This table gives calculated formation energy and band gap for 13 crystals that contain sulfur. The method is PBEsol, and the calculations were done in GPAW. PBEsol usually gives band gaps that are smaller than those measured.

```
crystal      structure  formation energy (eV/atom)  band gap (eV)
La2SeSO         Pmn2_1                       −2.65            1.8
Mg3ZnS4          P-43m                       −1.26            2.9
ScAgS2           I-42d                       −1.12            1.6
Zn5TeSe2S2        Imm2                       −0.65            0.8
Cd2SeS              Cc                       −0.60            0.7
Zn6Te3SeS2       P-4m2                       −0.54            0.9
CdSnS3             R32                       −0.45            0.0
InS             I4/mcm                       −0.45            0.0
SnPb4Te3S2        C2/m                       −0.38            0.0
Cu3SbS4           Amm2                       −0.23            0.0
Cu8Se3S5          P3m1                       −0.17            0.0
Ag2HgSiTe3S         Cm                       −0.13            0.3
GeSb2Te2S2       I-4m2                       −0.04            0.0
```

GeSb2Te2S2 has the highest formation energy in the table, −0.04 eV/atom. The lowest formation energy belongs to La2SeSO, at −2.65 eV/atom. As a rule here, the band gap is smaller in crystals whose formation energy is higher. Not every crystal fits. Ag2HgSiTe3S has the higher formation energy (−0.13 eV/atom, against −0.45 eV/atom for CdSnS3) but the larger band gap (0.3 eV, against 0.0 eV).